Using SIESTA 5.4.2 at the vdW-DF-cx level, the minimum direct gap and volume per atom were worked out for 13 crystals that contain selenium, as the table shows. Unlike the other columns, the mean atomic mass required no calculation beyond the formula.

```json
[
  {"crystal": "K5NaSe3 (P-62m)", "mean atomic mass (u)": 51, "minimum direct gap (eV)": 1.199, "volume per atom (Å³)": 34.9},
  {"crystal": "BiSeCl (P6_3mc)", "mean atomic mass (u)": 108, "minimum direct gap (eV)": 1.249, "volume per atom (Å³)": 29.4},
  {"crystal": "Mg5SeS4 (R3m)", "mean atomic mass (u)": 33, "minimum direct gap (eV)": 2.845, "volume per atom (Å³)": 24.1},
  {"crystal": "Ge2SeS (P2_1/m)", "mean atomic mass (u)": 64, "minimum direct gap (eV)": 1.072, "volume per atom (Å³)": 22.4},
  {"crystal": "In2CdSe4 (I-4)", "mean atomic mass (u)": 94, "minimum direct gap (eV)": 0.827, "volume per atom (Å³)": 28.3},
  {"crystal": "Pb2TeSe (R-3m)", "mean atomic mass (u)": 155, "minimum direct gap (eV)": 0.625, "volume per atom (Å³)": 31.5},
  {"crystal": "Hf2SeS3 (Cm)", "mean atomic mass (u)": 89, "minimum direct gap (eV)": 0.417, "volume per atom (Å³)": 22.0},
  {"crystal": "Sr3SiSe (P3m1)", "mean atomic mass (u)": 74, "minimum direct gap (eV)": 0.633, "volume per atom (Å³)": 33.5},
  {"crystal": "Pb2TeSe (Pmn2_1)", "mean atomic mass (u)": 155, "minimum direct gap (eV)": 0.502, "volume per atom (Å³)": 32.0},
  {"crystal": "Zn6Te5Se (P3m1)", "mean atomic mass (u)": 92, "minimum direct gap (eV)": 0.954, "volume per atom (Å³)": 27.4},
  {"crystal": "RbK3SeS4 (R3m)", "mean atomic mass (u)": 46, "minimum direct gap (eV)": 1.362, "volume per atom (Å³)": 31.3},
  {"crystal": "Mg6Se5S (P3m1)", "mean atomic mass (u)": 48, "minimum direct gap (eV)": 2.744, "volume per atom (Å³)": 26.5},
  {"crystal": "MgCd4Se5 (I-4m2)", "mean atomic mass (u)": 87, "minimum direct gap (eV)": 0.956, "volume per atom (Å³)": 28.4}
]
```

Where the mean atomic mass was higher, the minimum direct gap was usually smaller. A counterexample came from BiSeCl and Sr3SiSe: with 108 u the mean atomic mass of BiSeCl was higher than the 74 u of Sr3SiSe, but its minimum direct gap of 1.249 eV was larger than 0.633 eV. The mean minimum direct gap was 2.182 eV for the 3 crystals that contain magnesium and 0.884 eV for the remainder.